### Table of Debye temperature and lattice parameter a for crystals of the Cu3Au type

This table holds calculated values for 9 crystals of the Cu3Au type. It gives their Debye temperature and lattice parameter a. PET-OMAD-S in UPET was used.

| crystal | elastic Debye temperature (K) | a (Å) |
|---|---|---|
| Mn3Fe | 571.0 | 3.445 |
| Cu3Rh | 345.5 | 3.629 |
| Al3Ir | 329.1 | 3.852 |
| Cu3As | 285.4 | 3.696 |
| Ag3Pd | 255.5 | 4.003 |
| Ag3Rh | 238.0 | 3.983 |
| LiAu3 | 217.0 | 3.981 |
| LiIn3 | 174.9 | 4.473 |
| Au3Rh | 174.9 | 3.999 |

Consider Cu3Rh 345.5 K, Ag3Rh 238.0 K, Au3Rh 174.9 K. One element goes down a group from each crystal to the next. The Debye temperature falls every time. The Debye temperature and the lattice parameter a tend to move in opposite directions. A higher Debye temperature mostly goes with a smaller lattice parameter a. Ag3Pd is an exception. Its Debye temperature is higher than that of LiAu3 (255.5 K against 217.0 K). But its lattice parameter a is larger: 4.003 Å against 3.981 Å.